This table reports the band gap and effective electron mass of 11 crystals that contain hafnium, calculated with r2SCAN using Quantum ESPRESSO. The geometries used here come from an earlier relaxation with PBE. As for the mean atomic mass, it is fixed by the formula and does not depend on the calculations.

\begin{tabular}{lrrr}
\hline
crystal & band gap (eV) & electron mass (mₑ) & mean atomic mass (u) \\
\hline
HfSi5C6 (P3m1) & 1.1 & 0.927 & 32.6 \\
Zr3HfS8 (P-4m2) & 1.2 & 0.234 & 59.1 \\
Hf3TiO8 (Cmmm) & 2.1 & 1.532 & 59.3 \\
MgHfO3 (P4mm) & 2.6 & 0.420 & 50.2 \\
Ba2HfTiO6 (Amm2) & 3.3 & 0.776 & 59.7 \\
ZrHfSi2O8 (Cmm2) & 3.3 & 1.939 & 37.8 \\
SrHfO3 (P4mm) & 4.0 & 0.589 & 62.8 \\
ZrHf3O8 (P1) & 4.2 & 1.547 & 62.9 \\
ZrHfO4 (P-4m2) & 4.7 & 0.843 & 55.6 \\
Y4ZrHfO10 (Amm2) & 4.7 & 0.519 & 49.1 \\
HfO2 (P4\_2/nmc) & 4.8 & 0.807 & 70.2 \\
\hline
\end{tabular}

Of all entries, Zr3HfS8 has the smallest effective electron mass at 0.234 mₑ, whereas ZrHfSi2O8 reaches 1.939 mₑ, the largest effective electron mass listed. Comparing the effective electron mass with the band gap across the table reveals no systematic trend. For Hf3TiO8 and ZrHf3O8, the effective electron mass is nearly identical (1.532 mₑ and 1.547 mₑ), whereas the band gap differs markedly (2.1 eV and 4.2 eV).